## Crystals that contain cobalt and their formation energy, density and mean nearest-neighbour distance

Listed here are 13 crystals that contain cobalt together with their formation energy, density and mean nearest-neighbour distance. The calculations used PBEsol as implemented in GPAW. The mean atomic mass follows directly from each formula and is not a result of the calculations.

```
crystal	structure	formation energy (eV/atom)	density (g/cm³)	mean nearest-neighbour distance (Å)	mean atomic mass (u)
FeCoNi2B2	Fmm2	-0.30	8.2	2.1094	42.30
CoNiSi2	Pmm2	-0.54	6.5	2.3430	43.45
Co3NiSi4	R3	-0.67	6.7	2.3127	43.48
TiCoSi	Pnma	-0.88	5.9	2.3734	44.96
Al2Co3Ni	Amm2	-0.32	7.1	2.4310	48.24
Fe3Co2Ni	P-3m1	0.02	8.6	2.4236	57.35
GaFe2Co3	P4/mmm	-0.14	8.8	2.4343	59.70
Fe3Co2Cu7	P-4m2	0.17	8.9	2.4799	60.85
Co7Pd	Fmmm	0.06	9.7	2.4278	64.87
Co2NiSn	F-43m	0.04	9.7	2.5373	73.82
CoCuSn	P6_3/mmc	0.11	9.6	2.5214	80.40
Co5CuTe8	F-43m	-0.21	8.0	2.4566	98.50
CoIr3	Cu3Au type	0.05	20.1	2.6496	158.90
```

At the top of the range in mean nearest-neighbour distance stands CoIr3 with 2.6496 Å. At the bottom stands FeCoNi2B2 with 2.1094 Å. On the whole, mean nearest-neighbour distance follows mean atomic mass: where the mean atomic mass is higher, the mean nearest-neighbour distance tends to be larger. Co7Pd and GaFe2Co3 go against this: Co7Pd has the higher mean atomic mass of the two (64.87 u against 59.70 u), yet its mean nearest-neighbour distance is smaller, 2.4278 Å against 2.4343 Å. Co5CuTe8 and Co2NiSn are another exception. Co5CuTe8 has the higher mean atomic mass (98.50 u against 73.82 u), yet its mean nearest-neighbour distance is smaller, at 2.4566 Å compared with 2.5373 Å.